# Crystals of space group P4/mmm that contain indium compared by lattice parameter a, density of states near the Fermi level and c-axis Drude plasma energy

We ran PBEsol calculations in VASP for 10 crystals of space group P4/mmm that contain indium, and the table gives their lattice parameter a, density of states near the Fermi level and c-axis Drude plasma energy.

| crystal | a (Å) | DOS within 0.2 eV of the Fermi level (states/eV per atom) | c-axis Drude plasma energy (eV) |
|---|---|---|---|
| InAgPt2 | 4.10 | 0.249 | 5.196 |
| InCuAu2 | 4.13 | 0.290 | 8.672 |
| In4AuPd | 4.55 | 0.330 | 7.211 |
| In2Au | 3.26 | 0.338 | 6.543 |
| In4NiCu | 4.37 | 0.352 | 7.179 |
| In4NiAu | 4.40 | 0.371 | 6.712 |
| In5Ag | 3.24 | 0.415 | 8.912 |
| In2CuRh | 3.25 | 0.464 | 6.272 |
| InBi | 3.40 | 0.530 | 6.777 |
| Ti3In | 3.31 | 1.688 | 2.274 |

Of all entries, In5Ag has the highest c-axis Drude plasma energy (8.912 eV) and Ti3In the lowest c-axis Drude plasma energy (2.274 eV). The c-axis Drude plasma energies do not follow the densities of states near the Fermi level in any recognisable pattern.